Data set: films that contain ruthenium and their work function and mean nearest-neighbour distance

The table lists 9 films that contain ruthenium together with their work function and mean nearest-neighbour distance. All values were calculated with r2SCAN in VASP.

```
crystal         crystal structure    film  work function (eV)  mean nearest-neighbour distance (Å)
Al3Ni2Ru(100)                Cmmm   6.1 Å                 4.8                                2.473
RhRu2(001)                   C2/m   6.1 Å                 4.8                                2.600
RuGe(110)               CsCl type  17.0 Å                 4.8                                2.560
V2RuMo(110)               Heusler   6.4 Å                 4.8                                2.551
TaVRu2(110)                P4/mmm  10.3 Å                 4.7                                2.569
RuAs4(010)                 P2_1/c   5.1 Å                 4.7                                2.415
NbAlRu2(110)               P4/mmm   8.7 Å                 4.6                                2.592
TiNbRu2(110)              Heusler   8.7 Å                 4.5                                2.609
Al4CuRu(11-20)               R-3m   6.1 Å                 4.4                                2.455
```

For TiNbRu2(110) the mean nearest-neighbour distance is 2.609 Å, the largest value in the table. For RuAs4(010) it is 2.415 Å, the smallest value. Now we compare the mean nearest-neighbour distance with the work function. In this table, no clear relation between them can be seen.